### Computed band gap and electron affinity for films with (100) faces

We calculated the band gap and electron affinity of 7 films with (100) faces with LDA, using PySCF 2.15.1, and list them in the following table. Crystal structures were taken from earlier PBE relaxations.

```
crystal        crystal structure    film  band gap (eV)  electron affinity (eV)
Al2SeS(100)               Pmn2_1   7.5 Å           1.43                    4.50
Sn2SeS(100)               Pmn2_1   8.2 Å           0.85                    4.52
GeSnO4(100)                 Cmmm   9.8 Å           0.33                    7.84
CsPbBr3(100)              I4/mcm  16.6 Å           2.15                    4.14
Cs2SnCl6(100)              Fm-3m   3.8 Å           2.76                    4.39
Si2GeN4(100)              P2_1/m  13.5 Å           1.00                    6.37
SnO2(100)                 rutile  12.1 Å           1.07                    7.44
```

- Of all entries, Cs2SnCl6(100) has the largest band gap, at 2.76 eV, and GeSnO4(100) the smallest band gap, at 0.33 eV.
- A larger band gap mostly goes with a smaller electron affinity, though not in every case.
- The trend does not hold for SnO2(100) and Sn2SeS(100), among others: SnO2(100) has the larger band gap of the two (1.07 eV against 0.85 eV) but a larger electron affinity (7.44 eV against 4.52 eV).